Silicon-doped crystals: distance to the site's neighbours and density of states near the Fermi level

Here we list distance to the site's neighbours and density of states near the Fermi level for 10 silicon-doped crystals. The calculations used r2SCAN and were run in VASP.

| crystal | crystal structure | defect | mean distance to neighbours (Å) | DOS within 0.4 eV of the Fermi level (states/eV per atom) |
|---|---|---|---|---|
| NiAsSe | P2_13 | Si-doped, cell of 24 atoms | 2.3754 | 0.5 |
| InB2As2P | P3m1 | Si-doped, cell of 24 atoms | 2.3809 | 0.2 |
| Al2Rh | antifluorite | Si-doped, cell of 24 atoms | 2.4266 | 0.4 |
| Ge5Sn3 | R3 | Si-doped, cell of 32 atoms | 2.4949 | 0.3 |
| Al4Cu | I4/mmm | Si-doped, cell of 25 atoms | 2.8074 | 0.3 |
| YAs | rock salt | Si-doped, cell of 32 atoms | 2.9026 | 0.2 |
| Hf2Ge | I4/mcm | Si-doped, cell of 24 atoms | 2.7601 | 0.4 |
| Pd2As | P-62m | Si-doped, cell of 27 atoms | 2.5303 | 0.5 |
| Zr2Ir | I4/mcm | Si-doped, cell of 24 atoms | 2.8006 | 1.1 |
| Ge | diamond | Si-doped, cell of 32 atoms | 2.4121 | 0.0 |

Knowing the distance to the site's neighbours of a crystal here does not help predict its density of states near the Fermi level. Among these crystals, the distance to the site's neighbours of Si-doped YAs is largest, at 2.9026 Å. The distance to the site's neighbours of Si-doped NiAsSe is smallest, at 2.3754 Å.